Calculations with r2SCAN in the unnamed plane-wave code gave the basal-plane phonon-limited resistivity at 300 K and basal-plane Drude plasma energy shown here. The table contains 10 crystals of space group P-6m2.

```
crystal	basal-plane phonon-limited resistivity at 300 K (μΩ cm)	basal-plane Drude plasma energy (eV)
HfTaN2	41.39	3.655
LaAlGa	36.16	3.976
W2SiB	65.78	4.149
SrAlSi	43.20	4.322
NbVC2	39.23	4.623
NbW2C3	19.38	4.676
TaNb2CN2	14.48	4.730
RuMoGe	13.92	4.976
Cu2SnSb	9.36	7.487
RhRu3	7.94	8.115
```

The largest value of the basal-plane Drude plasma energy is 8.115 eV, for RhRu3. The smallest is 3.655 eV, for HfTaN2. A higher basal-plane phonon-limited resistivity at 300 K tends to go with a lower basal-plane Drude plasma energy. The rule does not hold for every pair. Against the trend, the basal-plane Drude plasma energy of W2SiB is higher than that of HfTaN2, at 4.149 eV against 3.655 eV. This holds although the basal-plane phonon-limited resistivity at 300 K of W2SiB is higher, at 65.78 μΩ cm against 41.39 μΩ cm. SrAlSi and LaAlGa form one more exception. With 43.20 μΩ cm, SrAlSi has a higher basal-plane phonon-limited resistivity at 300 K than LaAlGa with 36.16 μΩ cm. Even so, SrAlSi has a higher basal-plane Drude plasma energy, at 4.322 eV against 3.976 eV.